Using VASP 6.6.1 and PBEsol, I worked out the minimum direct gap, mean nearest-neighbour distance and surface energy of 11 films that contain aluminium. The results are gathered in the table.

\begin{tabular}{lrrrrr}
\hline
crystal & crystal structure & film & minimum direct gap (eV) & mean nearest-neighbour distance (Å) & surface energy (J/m²) \\
\hline
AlGaSbP(11-20) & P3m1 & 12.3 Å & 0.666 & 2.4257 & 0.4 \\
Al5As4P(010) & Cm & 4.0 Å & 2.105 & 2.3647 & 0.7 \\
Al2GaP2N(100) & Imm2 & 5.4 Å & 0.411 & 2.1190 & 1.1 \\
Al2AsP(010) & Pmc2\_1 & 6.8 Å & 1.539 & 2.3783 & 0.7 \\
Al2O3(11-20) & R-3 & 9.6 Å & 3.679 & 1.8156 & 1.9 \\
Al2Ga3SbAs4(11-20) & R3m & 8.2 Å & 1.188 & 2.4646 & 0.6 \\
Al2InP3(100) & Imm2 & 4.0 Å & 2.135 & 2.3310 & 0.7 \\
Al4AsP3(11-20) & R3m & 5.9 Å & 0.283 & 2.3555 & 1.0 \\
Al3Ga2As2P3(010) & Cm & 7.8 Å & 1.362 & 2.3562 & 0.8 \\
AlIn2As3(100) & I-4m2 & 4.2 Å & 1.554 & 2.5065 & 0.5 \\
AlAgSe2(110) & I-42d & 10.4 Å & 1.719 & 2.4184 & 0.4 \\
\hline
\end{tabular}

If I sort the table by minimum direct gap, Al2O3(11-20) comes out on top at 3.679 eV and Al4AsP3(11-20) at the bottom at 0.283 eV. Here the minimum direct gap and the mean nearest-neighbour distance appear to go their own ways. Averaging the minimum direct gap gives 0.907 eV for the 4 crystals that contain gallium and 1.859 eV for all the others.